# Effective hole mass, effective electron mass and minimum direct gap of crystals that contain bismuth: calculated values

For 8 crystals that contain bismuth, the effective hole mass, effective electron mass and minimum direct gap were calculated with PBEsol using SIESTA, and the values are given below. The crystal structures had been relaxed with r2SCAN before these calculations were made.

```json
[
  {"crystal": "ScBiO3 (R3m)", "hole mass (mₑ)": 2.4, "electron mass (mₑ)": 0.3, "minimum direct gap (eV)": 1.413},
  {"crystal": "La2AlBiO6 (C2/m)", "hole mass (mₑ)": 2.0, "electron mass (mₑ)": 1.2, "minimum direct gap (eV)": 3.008},
  {"crystal": "Li2TaBiO6 (R3)", "hole mass (mₑ)": 2.0, "electron mass (mₑ)": 0.8, "minimum direct gap (eV)": 1.750},
  {"crystal": "Mg2BiSb3O12 (Cmm2)", "hole mass (mₑ)": 1.6, "electron mass (mₑ)": 0.2, "minimum direct gap (eV)": 0.377},
  {"crystal": "Ca2TaBiO6 (Amm2)", "hole mass (mₑ)": 1.5, "electron mass (mₑ)": 1.3, "minimum direct gap (eV)": 3.442},
  {"crystal": "BiSbO3 (R-3)", "hole mass (mₑ)": 1.3, "electron mass (mₑ)": 0.7, "minimum direct gap (eV)": 2.350},
  {"crystal": "NaLiHf4Bi2O12 (Pm)", "hole mass (mₑ)": 1.0, "electron mass (mₑ)": 0.9, "minimum direct gap (eV)": 3.565},
  {"crystal": "TaBiO4 (P-4m2)", "hole mass (mₑ)": 0.8, "electron mass (mₑ)": 0.9, "minimum direct gap (eV)": 1.317}
]
```

Crystals with a larger effective electron mass tend to have a larger minimum direct gap as well. This tendency is not followed by TaBiO4 and BiSbO3. Although TaBiO4 has the larger effective electron mass (0.9 mₑ, compared with 0.7 mₑ for BiSbO3), its minimum direct gap of 1.317 eV is smaller than the 2.350 eV of BiSbO3. The minimum direct gap ranges from 0.377 eV for Mg2BiSb3O12 to 3.565 eV for NaLiHf4Bi2O12.